Computed values of electron affinity and band gap for sheets that contain sulfur

Listed below are 8 sheets that contain sulfur with their electron affinity and band gap. The values were calculated in VASP at the rev-vdW-DF2 level. All crystals were taken in structures that had already been relaxed with PBE+D3(BJ).

| crystal | form | electron affinity (eV) | band gap (eV) |
|---|---|---|---|
| GaS | single layer | 3.98 | 2.5 |
| SnS2 | 2 layers | 5.44 | 1.5 |
| WS2 | 2 layers | 4.15 | 1.4 |
| MoS2 | turned 180°, S over Mo | 4.45 | 1.2 |
| ZrS2 | parallel, S over S | 5.57 | 1.0 |
| Hf3TiS8 | single layer | 5.77 | 0.6 |
| Sb2S3 | 2 layers | 5.30 | 0.5 |
| ZrSnS4 | single layer | 6.45 | 0.2 |

Where the band gap was larger, the electron affinity was usually smaller. The tendency did not hold for SnS2 and MoS2. SnS2 had a band gap of 1.5 eV and an electron affinity of 5.44 eV, while MoS2 had 1.2 eV and 4.45 eV, so the larger band gap came with the larger electron affinity. Of the crystals in the table, GaS had the largest band gap, at 2.5 eV, and ZrSnS4 the smallest, at 0.2 eV.